# Calculated values of Young's modulus, formation energy, mean nearest-neighbour distance and density for crystals of space group I-4m2

Calculations with PET-OMat-S in UPET 0.3.1 gave the Young's modulus, formation energy, mean nearest-neighbour distance and density of 16 crystals of space group I-4m2, which are listed in the table.

```
crystal      Young's modulus (GPa)  formation energy (eV/atom)  mean nearest-neighbour distance (Å)  density (g/cm³)
ZrMnOsMo                     163.6                      -0.073                               2.7291            11.47
TaAlGa2                      198.6                      -0.237                               2.7068             9.03
Fe2CoNi                      115.3                       0.011                               2.4906             8.43
SiGe3Pb4C8                   215.6                       0.947                               2.0614             8.12
Nb4CN2                       339.9                      -0.819                               2.1863             7.86
NbMnC                        143.6                      -0.084                               2.0301             7.02
La2Ga5In5Co                   26.9                      -0.279                               2.7796             6.73
BaNbMnAs2                     71.0                      -0.658                               2.7504             6.29
Zn2HgTe3                      47.7                      -0.359                               2.7180             6.21
B8BiSb3As4                   206.2                       0.321                               2.1668             6.06
Al3BiSb2                      66.1                      -0.060                               2.7195             4.72
Al3Ga2SbAs4                   89.9                      -0.336                               2.5141             4.28
Al3Sb2As                      78.7                      -0.233                               2.6054             3.96
Al3Sb2P                       81.8                      -0.251                               2.5623             3.67
Mg5TeSe4                      38.9                      -1.166                               2.6263             3.31
B3PN2                        487.9                      -0.535                               1.6743             3.29
```

B3PN2 had the highest Young's modulus, at 487.9 GPa, and La2Ga5In5Co the lowest, at 26.9 GPa. Where the Young's modulus was higher, the mean nearest-neighbour distance was usually smaller. ZrMnOsMo (Young's modulus 163.6 GPa, mean nearest-neighbour distance 2.7291 Å) and Al3Sb2As (Young's modulus 78.7 GPa, mean nearest-neighbour distance 2.6054 Å) did not fit: the crystal with the higher Young's modulus had the larger mean nearest-neighbour distance. TaAlGa2 and Al3Ga2SbAs4 formed a further exception. TaAlGa2 had the higher Young's modulus (198.6 GPa against 89.9 GPa), yet its mean nearest-neighbour distance was larger (2.7068 Å against 2.5141 Å).